### Crystals of space group P4/m that contain gallium compared by volume per atom, formation energy, density of states near the Fermi level and lattice parameter c

The following table gives calculated volume per atom, formation energy, density of states near the Fermi level and lattice parameter c for 6 crystals of space group P4/m that contain gallium. The calculations used r2SCAN and were carried out in the unnamed plane-wave code.

```
crystal   volume per atom (Å³)  formation energy (eV/atom)  DOS within 0.2 eV of the Fermi level (states/eV per atom)   c (Å)
Ga3W2                   15.173                        0.26                                                        0.5  3.6479
GaCd4Ni5                14.143                       -0.04                                                        0.5  2.8754
Mg4GaNi5                13.326                       -0.18                                                        0.6  2.9080
Ta2Ga3                  16.062                       -0.18                                                        0.4  4.0114
Zn4GaNi5                11.644                       -0.28                                                        0.5  2.7450
Ti2Ga3                  15.481                       -0.51                                                        0.5  3.9811
```

The table shows a positive tendency between volume per atom and lattice parameter c. A larger volume per atom mostly comes with a larger lattice parameter c. When GaCd4Ni5 and Mg4GaNi5 are compared, the tendency is reversed: GaCd4Ni5 has the larger volume per atom, 14.143 Å³ against 13.326 Å³, yet its lattice parameter c is smaller, 2.8754 Å against 2.9080 Å.